We look at 9 crystals that contain potassium in this table. The volume per atom and minimum direct gap were calculated with HSE06, using VASP.

<table>
<tr><th>crystal</th><th>structure</th><th>volume per atom (Å³)</th><th>minimum direct gap (eV)</th></tr>
<tr><td>K2CO3</td><td>P6_3/mcm</td><td>15.3</td><td>6.0</td></tr>
<tr><td>KTaO3</td><td>R-3</td><td>15.4</td><td>6.3</td></tr>
<tr><td>KNO3</td><td>R3m</td><td>16.1</td><td>5.1</td></tr>
<tr><td>K3SbO4</td><td>P-43n</td><td>20.9</td><td>4.5</td></tr>
<tr><td>KMg2GaS4</td><td>I-42m</td><td>23.5</td><td>3.8</td></tr>
<tr><td>KZnP</td><td>P6_3/mmc</td><td>24.7</td><td>1.6</td></tr>
<tr><td>K2S3</td><td>Cmc2_1</td><td>28.0</td><td>2.6</td></tr>
<tr><td>Rb2K2Br2O</td><td>I4/mmm</td><td>34.0</td><td>2.1</td></tr>
<tr><td>KGaTe2</td><td>I-42d</td><td>36.9</td><td>2.2</td></tr>
</table>

In most cases a larger minimum direct gap goes with a smaller volume per atom. Take KGaTe2 and KZnP. The minimum direct gap of KGaTe2 is larger, 2.2 eV against 1.6 eV. But its volume per atom is larger, 36.9 Å³ against 24.7 Å³. Of all crystals here, KGaTe2 has the largest volume per atom: 36.9 Å³. K2CO3 has the smallest volume per atom: 15.3 Å³.